## Calculated maximum atomic spin moment and effective hole mass of crystals that contain chromium

Data: maximum atomic spin moment and effective hole mass of 6 crystals that contain chromium, each value calculated in VASP 6.6.1 with r2SCAN. Before these calculations, the structures were relaxed with PBE.

```
crystal          max. spin moment of an atom (μB)  hole mass (mₑ)
CrF3 (R-3c)                                 2.867           3.664
CrGaO3 (R3c)                                2.906           2.952
NaCrO2 (C2/m)                               2.841           2.538
NaCrTeS4 (P2/m)                             2.960           1.478
NaCrS2 (C2/m)                               2.963           0.733
NaCrSe2 (C2/m)                              3.075           0.464
```

The largest effective hole mass belongs to CrF3 (3.664 mₑ), the smallest effective hole mass to NaCrSe2 (0.464 mₑ). The maximum atomic spin moment tends to fall as the effective hole mass rises.

CrF3 and NaCrO2 run against this tendency. CrF3 has the larger effective hole mass, 3.664 mₑ against 2.538 mₑ, but its maximum atomic spin moment, 2.867 μB, is larger than the 2.841 μB of NaCrO2. The values NaCrO2 2.538 mₑ, NaCrS2 0.733 mₑ, NaCrSe2 0.464 mₑ show the effective hole mass falling at every step down the group.